**Crystals that contain oxygen: calculated minimum direct gaps**

For 8 crystals that contain oxygen, the minimum direct gaps given in the table were obtained from PBEsol calculations performed with FLEUR MaX-R8.1. Structural relaxation preceded these calculations and was done with r2SCAN. The column of mean atomic masses is derived from the formulas and is not a result of the calculations.

\begin{tabular}{lrrr}
\hline
crystal & structure & mean atomic mass (u) & minimum direct gap (eV) \\
\hline
La2O3 & P-3m1 & 65.2 & 3.864 \\
Zr3HfO8 & C2/m & 48.3 & 3.604 \\
Sr2ZrPbO6 & Fm-3m & 57.0 & 2.705 \\
SrLiZrNbO6 & F-43m & 37.5 & 2.379 \\
CuScO2 & P6\_3/mmc & 35.1 & 2.319 \\
NbGaO4 & I-4m2 & 37.8 & 2.081 \\
MgAl2SnO6 & R32 & 29.3 & 1.677 \\
KTi2BiO6 & Fm-3m & 44.0 & 1.664 \\
\hline
\end{tabular}

In general, a higher mean atomic mass goes along with a larger minimum direct gap in this set. Not all pairs follow the trend. For KTi2BiO6, the mean atomic mass is higher than for CuScO2 (44.0 u against 35.1 u), while the minimum direct gap of KTi2BiO6 (1.664 eV) is smaller than that of CuScO2 (2.319 eV). Among the crystals in the table, La2O3 has the largest minimum direct gap (3.864 eV), whereas KTi2BiO6 has the smallest (1.664 eV).